Sheets that contain selenium compared by mean nearest-neighbour distance and band gap

Using VASP with r2SCAN+rVV10, we computed the mean nearest-neighbour distance and band gap of 10 sheets that contain selenium. The table summarizes the results.

<table>
<tr><th>crystal</th><th>form</th><th>mean nearest-neighbour distance (Å)</th><th>band gap (eV)</th></tr>
<tr><td>SnSb2Te2Se2</td><td>single layer</td><td>2.9001</td><td>0.57</td></tr>
<tr><td>HfSe2</td><td>4 layers</td><td>2.6662</td><td>0.85</td></tr>
<tr><td>WMoTe3Se</td><td>single layer</td><td>2.6280</td><td>1.28</td></tr>
<tr><td>SnSeS</td><td>3 layers</td><td>2.6264</td><td>0.90</td></tr>
<tr><td>Ga3In3Te2Se4</td><td>single layer</td><td>2.5418</td><td>1.83</td></tr>
<tr><td>NbSeS</td><td>single layer</td><td>2.5157</td><td>0.00</td></tr>
<tr><td>VSn2Se5S</td><td>2 layers</td><td>2.4986</td><td>0.00</td></tr>
<tr><td>GaInSe3</td><td>single layer</td><td>2.4857</td><td>0.82</td></tr>
<tr><td>Mo2Se3S</td><td>single layer</td><td>2.4650</td><td>1.61</td></tr>
<tr><td>PtSe</td><td>single layer</td><td>2.4372</td><td>0.00</td></tr>
</table>

Compare VSn2Se5S and GaInSe3. Their mean nearest-neighbour distances are close, 2.4986 Å and 2.4857 Å, yet their band gaps are 0.00 eV and 0.82 eV. For these crystals, knowing the mean nearest-neighbour distance says little about the band gap. For the 3 crystals that contain tellurium, the mean band gap is 1.23 eV, compared with 0.60 eV for all other entries.